The formation energy and c-axis lattice thermal conductivity at 300 K of 11 crystals that contain tellurium were calculated with r2SCAN in the unnamed code, and the results are collected in the following table. The mean atomic mass is fixed by the formula, so it is not among the calculated results.

\begin{tabular}{lrrrr}
\hline
crystal & structure & mean atomic mass (u) & formation energy (eV/atom) & c-axis lattice thermal conductivity at 300 K (W/(m K)) \\
\hline
Al2CuAgTe4 & I-4 & 92 & -0.426 & 3.64 \\
MgZn4Te5 & I-4m2 & 92 & -0.654 & 9.05 \\
Mg2ZnCd2Te5 & R3m & 98 & -0.750 & 3.86 \\
KInTe2 & I4/mcm & 102 & -0.893 & 2.61 \\
CdAg2SiTe4 & I-42m & 108 & -0.222 & 1.01 \\
MgAg2SnTe4 & I-42m & 109 & -0.381 & 1.20 \\
Cu2HgGeTe4 & I-42m & 114 & -0.148 & 2.26 \\
In2CuAgTe4 & I-4 & 114 & -0.367 & 3.48 \\
Tl2CuAgTe4 & I-4 & 136 & -0.170 & 2.40 \\
HgCdTe2 & P3m1 & 142 & -0.375 & 1.35 \\
TlAgHg2Te4 & I-42m & 153 & -0.183 & 0.95 \\
\hline
\end{tabular}

Broadly speaking, the crystals with a higher mean atomic mass are those with a lower c-axis lattice thermal conductivity at 300 K, though the link is a tendency rather than a rule. One exception is Tl2CuAgTe4 compared with CdAg2SiTe4. Its mean atomic mass of 136 u exceeds the 108 u of CdAg2SiTe4, while its c-axis lattice thermal conductivity at 300 K of 2.40 W/(m K) is higher than the 1.01 W/(m K) of CdAg2SiTe4. The c-axis lattice thermal conductivity at 300 K is highest for MgZn4Te5, at 9.05 W/(m K), and lowest for TlAgHg2Te4, at 0.95 W/(m K). Averaging the c-axis lattice thermal conductivity at 300 K over the 3 crystals that contain magnesium gives 4.70 W/(m K), compared with 2.21 W/(m K) for the rest.